Crystals that contain aluminium and their shear modulus and elastic constant C12

For 13 crystals that contain aluminium, shear modulus and elastic constant C12 were calculated with UPET 0.3.1 at the PET-OMAD-S+D3(BJ) level, and the results are collected below. As for the mean atomic mass, it is given by the formula rather than computed.

```
crystal      structure  shear modulus (GPa)  mean atomic mass (u)  C12 (GPa)
GaAlAs2          P-4m2                36.94                 61.64      28.59
Al2SeS           P-6m2                23.04                 41.25      31.80
AlGa2As3          P3m1                37.10                 65.20      45.83
AlGa2As2N        I-4m2                42.54                 55.05      49.19
Al4In3As4P3        R3m                32.44                 60.36      49.33
GaAlN2           P-4m2               106.51                 31.18      64.42
AlGa3P4          P-43m                44.60                 45.01      65.28
Al4Ga3As6N         R3m                23.69                 55.76      79.24
AlB3P4           P-43m                89.37                 22.91      91.78
ScAl2GaN4         R-3m               173.59                 28.08     122.75
Al4GaInN6           R3                94.81                 31.38     135.71
Ga3AlN4           P3m1               103.55                 36.52     137.51
AlN          rock salt               236.56                 20.49     158.85
```

- Ranked by shear modulus, AlN stands at the top with 236.56 GPa and Al2SeS at the bottom with 23.04 GPa.
- As a rule, a higher mean atomic mass goes along with a lower shear modulus in this table.
- For AlGa2As3 and Al2SeS, things go the other way: AlGa2As3 leads in mean atomic mass with 65.20 u against 41.25 u, but its shear modulus is higher, at 37.10 GPa compared with 23.04 GPa.
- The 5 crystals that contain arsenic have a mean shear modulus of 34.54 GPa, and the others one of 109.00 GPa.